## Table: mean nearest-neighbour distance and surface energy of films with (110) faces that contain bismuth

Below are 6 films with (110) faces that contain bismuth. Their mean nearest-neighbour distance and surface energy come from calculations with SevenNet-0, run in SevenNet.

| crystal | crystal structure | film | mean nearest-neighbour distance (Å) | surface energy (J/m²) |
|---|---|---|---|---|
| ZrCoBi(110) | half-Heusler | 4.3 Å | 2.535 | 1.072 |
| TaBiO4(110) | I4_1/amd | 7.9 Å | 1.946 | 0.606 |
| InBi(110) | zinc blende | 14.5 Å | 2.923 | 0.297 |
| BiAsSe(110) | Pnma | 8.7 Å | 2.659 | 0.147 |
| LiBiI4(110) | Imma | 9.4 Å | 2.937 | 0.059 |
| KBiS2(110) | P4/mmm | 8.9 Å | 2.854 | 0.011 |

Sorting the rows by surface energy reveals a pattern. Crystals whose surface energy is higher tend to have a mean nearest-neighbour distance that is smaller, though not in every case. The tendency does not hold everywhere. Take ZrCoBi(110) and TaBiO4(110). The surface energy of ZrCoBi(110) is 1.072 J/m² and that of TaBiO4(110) is 0.606 J/m², so ZrCoBi(110) has the higher surface energy. Even so, the mean nearest-neighbour distance of ZrCoBi(110) is larger than that of TaBiO4(110), 2.535 Å compared with 1.946 Å. Of all the crystals here, ZrCoBi(110) has the highest surface energy, with 1.072 J/m². The lowest surface energy is found for KBiS2(110), with 0.011 J/m².